Using MACE 0.3.16 at the MACE-MPA-0 level, I obtained the change in volume per atom and distance to the site's neighbours of 18 point defects in crystals that contain indium, as listed below.

<table>
<tr><th>crystal</th><th>crystal structure</th><th>defect</th><th>change in volume (%)</th><th>mean distance to neighbours (Å)</th></tr>
<tr><td>ScGaIn2O6</td><td>R3</td><td>Si-doped, cell of 40 atoms</td><td>−1.40</td><td>1.858</td></tr>
<tr><td>GaInAs2</td><td>P-4m2</td><td>S-doped, cell of 32 atoms</td><td>−0.57</td><td>2.597</td></tr>
<tr><td>Al2InAsP2</td><td>P3m1</td><td>O-doped, cell of 24 atoms</td><td>−3.63</td><td>2.259</td></tr>
<tr><td>GaInAsP</td><td>P3m1</td><td>12.5% Hg</td><td>−0.25</td><td>2.583</td></tr>
<tr><td>InCdSbTe</td><td>R3m</td><td>Bi-doped, cell of 28 atoms</td><td>0.56</td><td>2.921</td></tr>
<tr><td>Ga2InN3</td><td>P-3m1</td><td>Cd-doped, cell of 24 atoms</td><td>−0.16</td><td>2.380</td></tr>
<tr><td>GaInTe2</td><td>R-3m</td><td>25% As</td><td>−7.01</td><td>2.803</td></tr>
<tr><td>InBiC3N6</td><td>R3c</td><td>Si-doped, cell of 44 atoms</td><td>−8.05</td><td>1.936</td></tr>
<tr><td>AlIn5Sb6</td><td>Cm</td><td>Cd-doped, cell of 24 atoms</td><td>−0.05</td><td>2.843</td></tr>
<tr><td>MnInPd2Rh2</td><td>Pm</td><td>12.5% Au</td><td>0.63</td><td>2.821</td></tr>
<tr><td>In2Ag2Se3S</td><td>C2</td><td>O-doped, cell of 32 atoms</td><td>−2.89</td><td>2.270</td></tr>
<tr><td>InBSbN</td><td>R3m</td><td>O-doped, cell of 28 atoms</td><td>0.71</td><td>1.469</td></tr>
<tr><td>Al5InN6</td><td>P3m1</td><td>6.67% Mg</td><td>0.33</td><td>2.079</td></tr>
<tr><td>Mg2InAgTe4</td><td>I-42m</td><td>Cd-doped, cell of 40 atoms</td><td>0.41</td><td>2.870</td></tr>
<tr><td>MnIn2O4</td><td>spinel</td><td>F-doped, cell of 28 atoms</td><td>0.38</td><td>2.347</td></tr>
<tr><td>InBP2</td><td>P3m1</td><td>Ge-doped, cell of 36 atoms</td><td>−1.34</td><td>2.430</td></tr>
<tr><td>AlInP2</td><td>Cm</td><td>11.1% Zn</td><td>−1.36</td><td>2.442</td></tr>
<tr><td>MgZrInC</td><td>P-6m2</td><td>B-doped, cell of 32 atoms</td><td>0.72</td><td>2.336</td></tr>
</table>

I looked for a connection between the distance to the site's neighbours and the change in volume per atom but see none that is clear. Among these crystals, the change in volume per atom of B-doped MgZrInC is largest, at 0.72 %, while that of Si-doped InBiC3N6 is smallest, at −8.05 %. Although GaInTe2 with 25% As and MnInPd2Rh2 with 12.5% Au have nearly equal distances to the site's neighbours, 2.803 Å and 2.821 Å, their changes in volume per atom of −7.01 % and 0.63 % are clearly different.